Table of computed band gap, electron affinity and ionisation energy for sheets that contain bismuth

Calculations with HSE06@PBE in GPAW provided the band gap, electron affinity and ionisation energy of the 10 sheets that contain bismuth collected in the following table. The atomic positions and cell shapes were taken from earlier relaxations carried out with PBE+D3(BJ).

| crystal | form | band gap (eV) | electron affinity (eV) | ionisation energy (eV) |
|---|---|---|---|---|
| BiAsN2F2 | 2 layers | 3.268 | 3.420 | 6.688 |
| BiSbS2I2 | single layer | 2.440 | 4.240 | 6.680 |
| Bi4TeSe5 | single layer | 1.417 | 4.746 | 6.163 |
| BiSbTeSe2 | single layer | 1.384 | 4.430 | 5.814 |
| Bi3SbTe6 | single layer | 1.371 | 4.096 | 5.468 |
| Bi4Sb2Te9 | single layer | 1.268 | 4.069 | 5.337 |
| Bi2TeSe2 | turned 180°, Se over Te | 1.215 | 4.521 | 5.736 |
| Bi2Sb4Te6Se3 | single layer | 1.146 | 4.075 | 5.221 |
| BiSbTe3 | turned 180°, Te over a deeper Te | 0.767 | 4.118 | 4.885 |
| Bi2Te2S | 3 layers | 0.694 | 4.454 | 5.148 |

In the present set, the electron affinity offers no clear indication of the band gap. Of all the entries, Bi4TeSe5 shows the largest electron affinity (4.746 eV), while BiAsN2F2 shows the smallest electron affinity (3.420 eV). The 4 crystals that contain selenium have a mean electron affinity of 4.443 eV, while the remaining crystals have a mean of 4.066 eV.